For 9 crystals with the Heusler structure, the table gives lattice parameter a, degree of spin polarisation near the Fermi level, Fermi velocity and net spin moment per atom as calculated with r2SCAN+rVV10 in the unnamed plane-wave code.

```
crystal	a (Å)	degree of spin polarisation (%)	mean Fermi velocity (×10⁵ m/s)	net moment per atom (μB)
MnRh2Sn	6.23	59	6.22	1.259
Li2TmIn	6.86	88	0.86	0.405
AlFeCo2	5.64	37	6.16	1.256
TmInAu2	6.89	81	1.99	0.407
LuMnRh2	6.35	27	4.32	1.143
AlFe2Mo	5.80	91	1.92	0.227
MnAg2Sn	6.62	24	9.01	1.078
TmInAg2	6.90	84	1.48	0.397
MnNi2Sn	6.00	25	5.68	1.110
```

Crystals with a higher Fermi velocity mostly have a lower degree of spin polarisation near the Fermi level. Exceptions exist. For MnRh2Sn, the Fermi velocity is 6.22 ×10⁵ m/s and the degree of spin polarisation near the Fermi level 59 %, for LuMnRh2 they are 4.32 ×10⁵ m/s and 27 %, so the Fermi velocity of MnRh2Sn is higher while its degree of spin polarisation near the Fermi level is higher. For the 3 crystals that contain tin, the mean Fermi velocity is 6.97 ×10⁵ m/s. For the rest it is 2.79 ×10⁵ m/s. MnAg2Sn has the highest Fermi velocity, 9.01 ×10⁵ m/s, and Li2TmIn the lowest, 0.86 ×10⁵ m/s.